For 6 films that contain phosphorus, the surface energy, electron affinity, mean nearest-neighbour distance and minimum direct gap were calculated with RPBE in SIESTA and are given in the table.

| crystal | crystal structure | film | surface energy (J/m²) | electron affinity (eV) | mean nearest-neighbour distance (Å) | minimum direct gap (eV) |
|---|---|---|---|---|---|---|
| InBP2(11-20) | R3m | 7.4 Å | 0.018 | 4.095 | 2.123 | 0.78 |
| Al2PN(11-20) | R3m | 3.4 Å | 0.401 | 2.930 | 1.953 | 2.79 |
| In3AsP2(010) | Imm2 | 12.8 Å | 0.503 | 4.135 | 2.620 | 0.77 |
| Ga3SbP2(010) | Imm2 | 18.2 Å | 0.646 | 3.789 | 2.467 | 0.60 |
| GaAlP2(11-20) | R3m | 5.8 Å | 0.795 | 4.800 | 2.383 | 0.63 |
| ZnP2O6(001) | C2/c | 7.1 Å | 0.993 | 4.497 | 1.597 | 1.95 |

The mean nearest-neighbour distance mostly decreases as the minimum direct gap increases. An exception is Al2PN(11-20): its minimum direct gap is larger than that of ZnP2O6(001) (2.79 eV against 1.95 eV), yet its mean nearest-neighbour distance is larger (1.953 Å against 1.597 Å). For InBP2(11-20) and In3AsP2(010), the minimum direct gap is almost the same (0.78 eV, 0.77 eV), whereas the mean nearest-neighbour distance is clearly different (2.123 Å, 2.620 Å). The mean nearest-neighbour distance ranges from 1.597 Å for ZnP2O6(001) to 2.620 Å for In3AsP2(010).